Estimated Vickers hardness, transverse speed of sound and elastic constant C11 of crystals of space group P3m1

SevenNet calculations with SevenNet-l3i5 give the estimated Vickers hardness, transverse speed of sound and elastic constant C11 of the 13 crystals of space group P3m1 listed here.

| crystal | estimated Vickers hardness (GPa) | transverse speed of sound (km/s) | C11 (GPa) |
|---|---|---|---|
| Si7SnC8 | 17.5 | 5.5 | 374.09 |
| Si4SnC5 | 16.6 | 5.1 | 368.29 |
| AlGa4InN6 | 12.6 | 3.8 | 286.04 |
| GaIn3N4 | 8.4 | 2.9 | 208.55 |
| AlB2As3 | 6.0 | 2.9 | 113.27 |
| GaInP2 | 5.2 | 2.8 | 104.81 |
| Al2In4As3P3 | 4.5 | 2.6 | 102.33 |
| Ga2SbAs | 3.4 | 2.1 | 74.06 |
| Ga2InSbAs2 | 3.2 | 2.0 | 73.94 |
| AlGa4InSb6 | 2.5 | 1.8 | 56.18 |
| Si3Sn5 | 2.4 | 1.8 | 71.34 |
| AlGa3In2Sb6 | 2.3 | 1.7 | 55.94 |
| Ga2InAs2N | 1.8 | 1.5 | 68.23 |

Crystals with a higher elastic constant C11 mostly have a higher transverse speed of sound as well. An exception is Ga2InAs2N: its elastic constant C11 is higher than that of AlGa4InSb6 (68.23 GPa against 56.18 GPa), yet its transverse speed of sound is lower (1.5 km/s against 1.8 km/s).